## Computed band gaps of crystals of space group Cmc2_1

For 8 crystals of space group Cmc2_1 I calculated the band gaps with r2SCAN, running the calculations in GPAW 26.7.0. The results are in the table that follows. For the structures themselves I relied on a prior relaxation with PBEsol. The mean atomic mass is given by the formula and does not depend on the calculations.

```
crystal	band gap (eV)	mean atomic mass (u)
GeSnSe2	0.17	87
In3AsP2	0.83	80
GeSnS2	0.76	64
Ga3AsP2	1.57	58
Li2PbO3	1.54	45
Li2SnO3	2.67	30
Li2GeO3	4.39	22
Li2SiO3	6.02	15
```

Of all the crystals here, Li2SiO3 has the largest band gap (6.02 eV), while GeSnSe2 has the smallest (0.17 eV). A higher mean atomic mass usually goes with a smaller band gap here. In3AsP2 and GeSnS2 go against this: with 80 u against 64 u, In3AsP2 has the higher mean atomic mass, while its band gap (0.83 eV) is larger than that of GeSnS2 (0.76 eV).